## Calculated densities of crystals of space group Pmma

The table that follows gathers 11 crystals of space group Pmma together with their densities. The values are not measured but calculated, with PBE as implemented in the unnamed plane-wave code. The mean atomic mass is derived from the formula of each crystal and not from the calculations.

\begin{tabular}{lrr}
\hline
crystal & density (g/cm³) & mean atomic mass (u) \\
\hline
MgZn & 4.14 & 45 \\
ZnPb & 8.95 & 136 \\
HfVN2 & 10.26 & 64 \\
ZnIn & 6.86 & 90 \\
ZrTiO4 & 4.29 & 34 \\
SiSn & 4.40 & 73 \\
ZnCu & 8.21 & 64 \\
Ni2CuGe2 & 8.12 & 65 \\
MgAl & 2.21 & 26 \\
TiSiO4 & 1.87 & 23 \\
InPd2Sb & 9.54 & 112 \\
\hline
\end{tabular}

A higher mean atomic mass goes, in most cases, with a higher density. I note an exception in ZnIn and HfVN2. Although ZnIn has a higher mean atomic mass (90 u) than HfVN2 (64 u), its density of 6.86 g/cm³ is lower than the 10.26 g/cm³ found for HfVN2. Despite its heavier atoms, ZnIn is less dense than HfVN2. The reason is the volume per atom, 21.8 Å³ for ZnIn and 10.4 Å³ for HfVN2. No crystal in the table exceeds HfVN2 in density (10.26 g/cm³), and none falls below TiSiO4 (1.87 g/cm³). I note that volumes from PBE tend to be slightly larger than measured ones, which makes the densities slightly too low.